## Ionisation energy, electron affinity and band gap of films that contain copper

We ran LDA calculations in CP2K 2026.2 for 9 films that contain copper, and the table gives their ionisation energy, electron affinity and band gap. All structures used here come from a prior relaxation with PBE.

| crystal | crystal structure | film | ionisation energy (eV) | electron affinity (eV) | band gap (eV) |
|---|---|---|---|---|---|
| LaInCu2O4(010) | C2/m | 5.5 Å | 4.338 | 3.429 | 0.91 |
| AlIn2Cu3O6(010) | C2/m | 14.4 Å | 4.600 | 4.379 | 0.22 |
| AlInCu2O4(11-20) | P-3m1 | 7.8 Å | 4.982 | 4.769 | 0.21 |
| CuAsS(010) | Pnma | 5.7 Å | 5.052 | 4.177 | 0.87 |
| GaCuSe2(110) | I-42d | 8.0 Å | 5.280 | 4.359 | 0.92 |
| Cu2HgI4(101) | I-42m | 11.1 Å | 5.434 | 4.505 | 0.93 |
| GaCuSeS(010) | Cc | 3.9 Å | 5.803 | 3.893 | 1.91 |
| Cu3Ag2BrCl4(11-20) | R3m | 5.9 Å | 5.811 | 4.521 | 1.29 |
| Cu3AgO2(0001) | R-3m | 6.2 Å | 5.981 | 5.024 | 0.96 |

Of all entries, GaCuSeS(010) has the largest band gap (1.91 eV) and AlInCu2O4(11-20) the smallest band gap (0.21 eV). Crystals with a higher ionisation energy mostly have a larger band gap as well.

Compare AlInCu2O4(11-20) with LaInCu2O4(010). With 4.982 eV, AlInCu2O4(11-20) has a higher ionisation energy than LaInCu2O4(010) (4.338 eV), and still its band gap of 0.21 eV is smaller than that of LaInCu2O4(010), which is 0.91 eV. Averaged over the 3 crystals that contain indium, the band gap is 0.45 eV, against 1.15 eV for the rest.